This table covers 7 crystals of space group P4/mmm. Its columns show the effective hole mass and formation energy. Each value is the result of a calculation with PBE, done in GPAW 26.7.0.

| crystal | hole mass (mₑ) | formation energy (eV/atom) |
|---|---|---|
| Ti3SnPb2O9 | 0.448 | -2.2229 |
| CsRbSn2Br6 | 0.069 | -1.2952 |
| CaTi2PbO6 | 0.488 | -2.6534 |
| Sr3Ti2PbO9 | 0.561 | -2.5751 |
| CsRbGe2Br6 | 0.076 | -1.1828 |
| ZrSn2PbO6 | 0.472 | -1.4972 |
| CsRbPb2Br6 | 0.174 | -1.3660 |

The effective hole mass and the formation energy tend to move in opposite directions. Where the effective hole mass is larger, the formation energy is usually lower. Sr3Ti2PbO9 and CaTi2PbO6 go against the trend. The effective hole mass is 0.561 mₑ for Sr3Ti2PbO9 and 0.488 mₑ for CaTi2PbO6. But the formation energy is -2.5751 eV/atom for Sr3Ti2PbO9 and -2.6534 eV/atom for CaTi2PbO6, so it is higher for Sr3Ti2PbO9. Group the crystals by whether they contain oxygen. The 4 that do have a mean effective hole mass of 0.492 mₑ. The others have 0.106 mₑ.